### Worked example: gap between filled and empty levels and defect formation energy of point defects in crystals that contain oxygen

We look at 10 point defects in crystals that contain oxygen. The table gives their gap between filled and empty levels and defect formation energy. The values were calculated in the unnamed plane-wave code with r2SCAN+D4.

| crystal | crystal structure | defect | gap between filled and empty levels (eV) | defect formation energy (eV) |
|---|---|---|---|---|
| InCu7O4 | C2/m | Cu vacancy (site 4 of 4), cell of 23 atoms | 0.00 | 0.543 |
| Mg2Zn5O7 | R3m | Li interstitial, cell of 43 atoms | 0.00 | −0.145 |
| MgZnCdO3 | P3m1 | Li interstitial, cell of 25 atoms | 0.00 | 1.973 |
| Mg3ZnO4 | Cmmm | Zn vacancy, cell of 31 atoms | 0.00 | 5.965 |
| Na2SO4 | Fddd | Na vacancy, cell of 41 atoms | 0.00 | 5.259 |
| MgZnO2 | R-3m | O vacancy (next to 6 Mg), cell of 31 atoms | 0.80 | 7.461 |
| Ba2BiSbCl2O4 | Amm2 | O vacancy, cell of 29 atoms | 2.02 | 4.144 |
| Ba2LaSbO6 | R-3 | Sb-on-La antisite, cell of 40 atoms | 2.91 | 6.702 |
| Bi2SeO5 | Aem2 | O interstitial, cell of 33 atoms | 3.40 | −0.479 |
| ThSiO4 | I4_1/amd | O interstitial, cell of 37 atoms | 5.00 | 1.565 |

Take the 4 crystals that contain zinc. Their gap between filled and empty levels is 0.20 eV on average. The remaining crystals average 2.22 eV. The defect formation energy and the gap between filled and empty levels show no clear relation in this table.